## Maximum shift of a host atom, density of states near the Fermi level and defect formation energy of oxygen interstitials in crystals that contain molybdenum: calculated values

Below are 7 oxygen interstitials in crystals that contain molybdenum. Their maximum shift of a host atom, density of states near the Fermi level and defect formation energy were computed at the PBEsol level with Quantum ESPRESSO.

| crystal | crystal structure | defect | max. shift of a host atom (Å) | DOS within 0.4 eV of the Fermi level (states/eV per atom) | defect formation energy (eV) |
|---|---|---|---|---|---|
| ZrHfMo2Si2 | Pmc2_1 | O interstitial, cell of 25 atoms | 0.168 | 0.45 | -2.56 |
| Ti3Al8Mo | Imm2 | O interstitial, cell of 25 atoms | 0.163 | 0.58 | -2.53 |
| TaWMo2Si8 | Pmmm | O interstitial, cell of 25 atoms | 0.156 | 0.20 | 0.41 |
| W3Mo2N5 | P-6m2 | O interstitial, cell of 41 atoms | 0.324 | 0.44 | 0.70 |
| Mo3Si | Pm-3n | O interstitial, cell of 33 atoms | 0.444 | 0.47 | 0.97 |
| WMo7N8 | Cm | O interstitial, cell of 33 atoms | 0.680 | 0.34 | 1.61 |
| WMoN2 | P3m1 | O interstitial, cell of 33 atoms | 0.333 | 0.34 | 2.54 |

For the O interstitial in WMo7N8 the maximum shift of a host atom is 0.680 Å, the largest value in the table. For the O interstitial in TaWMo2Si8 it is 0.156 Å, the smallest value. There is a general trend between the maximum shift of a host atom and the defect formation energy. It is not strict, but a larger maximum shift of a host atom mostly means a higher defect formation energy. An exception to the trend: the O interstitial in ZrHfMo2Si2 has a larger maximum shift of a host atom than the O interstitial in TaWMo2Si8 (0.168 Å against 0.156 Å), but a lower defect formation energy (-2.56 eV against 0.41 eV). The mean maximum shift of a host atom depends on the group. It is 0.446 Å for the 3 crystals that contain nitrogen. It is 0.233 Å for those that do not. We consider neutral defects only. Each energy assumes that atoms are exchanged with the pure elements.